Work function, mean nearest-neighbour distance and density of states near the Fermi level of films with (11-20) faces that contain platinum

We calculated the work function, mean nearest-neighbour distance and density of states near the Fermi level of 9 films with (11-20) faces that contain platinum with PBEsol, using VASP 6.6.1. The results are summarized in the table.

```
crystal         crystal structure   film  work function (eV)  mean nearest-neighbour distance (Å)  DOS within 0.2 eV of the Fermi level (states/eV per atom)
PdPtTe2(11-20)              P-3m1  4.2 Å                4.17                                2.625                                                      1.145
CoPt(11-20)                  R-3m  9.3 Å                4.82                                2.516                                                      1.247
PtSb2(11-20)                P-3m1  5.9 Å                4.85                                2.636                                                      0.550
CoCuPt(11-20)                P3m1  4.0 Å                4.95                                2.415                                                      1.311
PtRh(11-20)                  R-3m  9.5 Å                5.05                                2.639                                                      1.795
NiPt(11-20)               WC type  5.4 Å                5.16                                2.461                                                      1.845
PtRu(11-20)               WC type  4.1 Å                5.16                                2.486                                                      1.796
PtIr(11-20)                  R-3m  8.2 Å                5.28                                2.628                                                      1.423
PdPt(11-20)                  R-3m  5.5 Å                5.32                                2.601                                                      1.926
```

The density of states near the Fermi level ranges from 0.550 states/eV per atom for PtSb2(11-20) to 1.926 states/eV per atom for PdPt(11-20). In most cases, a crystal whose density of states near the Fermi level is higher also has a larger work function. The trend does not hold for NiPt(11-20) and PtIr(11-20). Although NiPt(11-20) has a higher density of states near the Fermi level (1.845 states/eV per atom versus 1.423 states/eV per atom), its work function is smaller, at 5.16 eV compared with 5.28 eV.